# Computed ionisation energy and band gap across films that contain cadmium

For 17 films that contain cadmium, the ionisation energy and band gap were calculated with PBEsol using the unnamed code, and the results are given below.

| crystal | crystal structure | film | ionisation energy (eV) | band gap (eV) |
|---|---|---|---|---|
| NaCdSb(010) | Pnma | 4.7 Å | 3.8 | 0.62 |
| K2ZnCdBi2(11-20) | P-6m2 | 9.6 Å | 3.9 | 0.63 |
| RbCd4As3(11-20) | R-3m | 4.5 Å | 4.1 | 1.04 |
| CdSn4Se5(110) | I4/m | 13.2 Å | 4.2 | 0.33 |
| CdHg4Te4Se(11-20) | R3m | 4.6 Å | 5.1 | 1.35 |
| ZnCd4Te4Se(100) | I-4m2 | 6.7 Å | 5.2 | 1.29 |
| Zn2CdSe3(10-10) | P6_3mc | 7.1 Å | 5.6 | 1.48 |
| MgCdTe2(11-20) | P3m1 | 11.4 Å | 5.6 | 1.92 |
| Mg2Cd2HgTeSe4(100) | C2 | 4.8 Å | 5.7 | 1.34 |
| BeCdHgSe3(11-20) | P3m1 | 6.1 Å | 5.7 | 1.49 |
| CdSiN2(010) | Pna2_1 | 13.3 Å | 5.7 | 1.51 |
| Zn2Cd3Se2S3(11-20) | R3m | 6.1 Å | 5.8 | 1.79 |
| ZnCd2Hg2S5(010) | Cm | 8.1 Å | 5.8 | 1.30 |
| Zn4CdS5(11-20) | R3m | 3.8 Å | 6.1 | 2.58 |
| MgCdS2(11-20) | P3m1 | 6.1 Å | 6.2 | 2.57 |
| Cd2H2BrClO2(11-20) | P3m1 | 9.2 Å | 6.8 | 2.61 |
| CdF2(110) | fluorite | 3.8 Å | 7.8 | 3.27 |

- Where the band gap is larger, the ionisation energy is usually higher too.
- Compare MgCdTe2(11-20) and ZnCd2Hg2S5(010): the band gap is 1.92 eV for MgCdTe2(11-20) and 1.30 eV for ZnCd2Hg2S5(010), yet the ionisation energy of MgCdTe2(11-20), 5.6 eV, is lower than that of ZnCd2Hg2S5(010), 5.8 eV.
- The highest ionisation energy in the table belongs to CdF2(110) (7.8 eV), the lowest to NaCdSb(010) (3.8 eV).